Below are calculated mean nearest-neighbour distance and minimum direct gap for 9 crystals that contain beryllium. Method: r2SCAN, program: VASP 6.6.1.

```
crystal      structure  mean nearest-neighbour distance (Å)  minimum direct gap (eV)
BeHgS2             R3m                                2.202                    1.204
BeCdSeS           P3m1                                2.297                    1.555
BeCd5SeS5           Cm                                2.413                    1.691
Mg3Zn2Be3S8       C2/m                                2.253                    2.265
Zn3BeS4            R3m                                2.245                    3.183
Be2SeS           P-4m2                                2.155                    3.217
Be2SeS           I-42d                                2.148                    3.279
KBe2BCl2O3         R32                                1.780                    6.403
BeF2            P3_121                                1.546                    9.559
```

As a rule, though with exceptions, the mean nearest-neighbour distance is smaller where the minimum direct gap is larger. Compare BeCd5SeS5 and BeHgS2: BeCd5SeS5 has a minimum direct gap of 1.691 eV and BeHgS2 one of 1.204 eV, so BeCd5SeS5 has the larger minimum direct gap. Its mean nearest-neighbour distance is larger, though: 2.413 Å for BeCd5SeS5, 2.202 Å for BeHgS2. Of all the crystals here, BeHgS2 has the smallest minimum direct gap, 1.204 eV, and BeF2 the largest, 9.559 eV.

One caveat: these calculations say nothing about whether every crystal here can be made, and some are known only on paper.